We calculated the band gap, lattice parameter b and lattice parameter a of 10 crystals of space group P1 that contain arsenic with HSE06, using VASP, and list them in the following table. The mean atomic mass is taken from the formulas. It is not an output of the calculations.

```
crystal        band gap (eV)   b (Å)  mean atomic mass (u)  a (Å)
MgIn2SnAs4              0.64  7.4248                 84.04  7.422
Cd4SiGe3As4P4           1.30  6.8731                 69.95  6.868
Cd4Si3GeAs4P4           1.77  6.7870                 64.38  6.782
Be2SiSnSb3As            0.63  5.8141                 75.63  5.810
Be2SiSnSb2As2           0.74  5.6991                 69.77  5.695
Be2SiSnSbAs3            0.92  5.5826                 63.92  5.576
Be2SiGeAs3P             1.32  5.3032                 46.81  5.297
Be2SiGeAs2P2            1.38  5.2451                 41.32  5.245
Be2SiGeAsP3             1.46  5.1917                 35.82  5.186
Mg2AsP7                 1.09  5.1933                 34.04  5.128
```

MgIn2SnAs4 has the largest lattice parameter a (7.422 Å) and Mg2AsP7 the smallest lattice parameter a (5.128 Å). Crystals with a larger lattice parameter b tend to have a larger lattice parameter a as well. Exceptions exist. One is Mg2AsP7, whose lattice parameter b of 5.1933 Å is larger than the 5.1917 Å of Be2SiGeAsP3, while its lattice parameter a of 5.128 Å is smaller than the 5.186 Å of Be2SiGeAsP3. A mean lattice parameter a of 5.468 Å holds for the 6 crystals that contain beryllium, compared with 6.550 Å for the remaining ones.